This table collects calculated net spin moment per atom and density of states near the Fermi level for 8 films that contain chromium, obtained with PBE in FLEUR. The crystal structures had been relaxed with PBEsol before these calculations.

| crystal | crystal structure | film | net moment per atom (μB) | DOS within 0.2 eV of the Fermi level (states/eV per atom) |
|---|---|---|---|---|
| CrSn2(0001) | – | 7 Å, Cr at the surface | 1.080 | 0.732 |
| CrB2(11-20) | – | 7 Å, Cr at the surface | 0.000 | 0.687 |
| CrPdSbAs(10-10) | – | 7 Å, As at the surface | 0.698 | 0.542 |
| Nb2CrFe(110) | P4/mmm | 8.6 Å | 0.345 | 0.878 |
| CrPdSb2(10-10) | – | 7 Å, Sb at the surface | 0.765 | 0.542 |
| CrPtTe2(11-20) | P-3m1 | 8.4 Å | 0.764 | 0.707 |
| Nb2Cr3Co5(110) | – | 9 Å, Nb at the surface | 0.000 | 1.312 |
| Cr3W2B10(11-20) | – | 7 Å, W at the surface | 0.000 | 0.657 |

No clear connection between the density of states near the Fermi level and the net spin moment per atom can be seen in this table.